With CHGNet 0.3.0 in the chgnet package, the mean nearest-neighbour distance and density were calculated for 12 crystals that contain sodium. The results are listed in the table. The mean atomic mass is not a result of the calculations. It follows from the formula.

| crystal | structure | mean atomic mass (u) | mean nearest-neighbour distance (Å) | density (g/cm³) |
|---|---|---|---|---|
| KNaH2 | P4/mmm | 16.03 | 2.65 | 1.4 |
| Rb3NaH4 | Pmmm | 35.43 | 2.70 | 2.5 |
| NaScO2 | R-3m | 24.99 | 2.22 | 3.5 |
| NaAlO2 | R-3m | 20.49 | 2.06 | 3.5 |
| NaTiO2 | R-3m | 25.71 | 2.15 | 4.0 |
| NaNbO3 | R-3 | 32.78 | 2.01 | 4.0 |
| NaNiO2 | R-3m | 28.42 | 2.11 | 4.6 |
| NaCoO2 | R-3m | 28.48 | 2.06 | 4.8 |
| NaLaZr2O6 | Pmma | 44.03 | 2.16 | 5.3 |
| NaLaTaAlO6 | F-43m | 46.58 | 2.08 | 6.6 |
| NaTaO3 | P4/mbm | 50.39 | 2.11 | 6.8 |
| NaPt2 | cubic Laves | 137.72 | 2.86 | 12.3 |

The mean nearest-neighbour distance ranges from 2.01 Å for NaNbO3 to 2.86 Å for NaPt2. No clear tendency links the mean atomic mass to the mean nearest-neighbour distance in these data.